Calculated work function and density of states near the Fermi level for films with (11-20) faces

Listed below are 7 films with (11-20) faces together with their work function and density of states near the Fermi level, each obtained from an rSCAN calculation in GPAW. Structural relaxation was carried out separately, with PBEsol, before the present calculations were run.

| crystal | crystal structure | film | work function (eV) | DOS within 0.2 eV of the Fermi level (states/eV per atom) |
|---|---|---|---|---|
| AlB2(11-20) | P6/mmm | 10.5 Å | 4.85 | 0.16 |
| TiNbC2(11-20) | R-3m | 7.7 Å | 3.88 | 0.33 |
| CdSnAs2(11-20) | R-3m | 7.9 Å | 4.82 | 0.44 |
| Cu2SeBr(11-20) | R3m | 3.9 Å | 5.62 | 0.92 |
| TaB2(11-20) | P6/mmm | 9.3 Å | 4.84 | 0.27 |
| AlWN2(11-20) | P3m1 | 7.4 Å | 3.64 | 0.14 |
| Co2NiSiGe(11-20) | P3m1 | 5.7 Å | 4.97 | 0.87 |

The highest density of states near the Fermi level in the table belongs to Cu2SeBr(11-20) (0.92 states/eV per atom). The lowest density of states near the Fermi level belongs to AlWN2(11-20) (0.14 states/eV per atom). The density of states near the Fermi level and the work function broadly rise together: entries whose density of states near the Fermi level is higher mostly have a work function that is larger too. TiNbC2(11-20) and AlB2(11-20) illustrate an exception: the density of states near the Fermi level of TiNbC2(11-20) (0.33 states/eV per atom) is higher than that of AlB2(11-20) (0.16 states/eV per atom), but the work function of TiNbC2(11-20) (3.88 eV) is smaller than that of AlB2(11-20) (4.85 eV).